## Young's modulus, maximum zone-centre phonon frequency without LO shift, density of states near the Fermi level and Poisson's ratio across crystals of space group F-43m that contain palladium

Ran 8 crystals of space group F-43m that contain palladium in Quantum ESPRESSO with PBEsol. The table lists the resulting Young's modulus, maximum zone-centre phonon frequency without LO shift, density of states near the Fermi level and Poisson's ratio.

| crystal | Young's modulus (GPa) | max. phonon at Γ, no LO shift (cm⁻¹) | DOS within 0.2 eV of the Fermi level (states/eV per atom) | Poisson's ratio |
|---|---|---|---|---|
| Li2InPd | 61 | 383.3 | 0.37 | 0.351 |
| Li2AlPd | 88 | 439.4 | 0.36 | 0.304 |
| Li2GaPd | 83 | 426.7 | 0.36 | 0.320 |
| LiMgCdPd | 74 | 355.9 | 0.35 | 0.341 |
| LiInAgPd | 59 | 343.5 | 0.33 | 0.400 |
| LiMgPdSn | 107 | 351.1 | 0.27 | 0.286 |
| MgAgPdSn | 74 | 224.1 | 0.26 | 0.380 |
| Be5Pd | 322 | 869.8 | 0.14 | 0.151 |

- Most crystals here follow one pattern. The higher the Young's modulus, the lower the Poisson's ratio. A few break it.
- MgAgPdSn is an exception with respect to Li2InPd. Its Young's modulus is higher (74 GPa against 61 GPa), but its Poisson's ratio is higher (0.380 against 0.351).
- Group trend for Young's modulus: Li2AlPd 88 GPa, Li2GaPd 83 GPa, Li2InPd 61 GPa. It falls at every step.